The table below lists the band gap and ionisation energy of 8 films that contain oxygen, all calculated with vdW-DF-C09 in SIESTA. These calculations start from structures that had already been relaxed with another method, r2SCAN.

| crystal | crystal structure | film | band gap (eV) | ionisation energy (eV) |
|---|---|---|---|---|
| TaAlO4(110) | I4_1md | 9.2 Å | 2.899 | 7.9 |
| MgO(11-20) | wurtzite | 5.0 Å | 2.822 | 5.1 |
| LiInSi2O6(001) | C2/c | 7.6 Å | 1.411 | 6.0 |
| CaLaAlO4(100) | I4mm | 7.4 Å | 3.580 | 4.8 |
| HfSnO4(010) | Pnc2 | 9.8 Å | 2.333 | 7.6 |
| SrHfO3(100) | Pnma | 11.6 Å | 3.775 | 5.6 |
| Y2HfO5(001) | Cmcm | 10.8 Å | 3.394 | 4.5 |
| HfSiO4(110) | I4_1/amd | 9.3 Å | 4.435 | 7.8 |

HfSiO4(110) has the largest band gap in the table, at 4.435 eV, and LiInSi2O6(001) the smallest, at 1.411 eV. Sorting the crystals by band gap does not bring any clear order to their ionisation energies. Among the 4 crystals that contain hafnium, the mean band gap is 3.484 eV. The remaining crystals average 2.678 eV.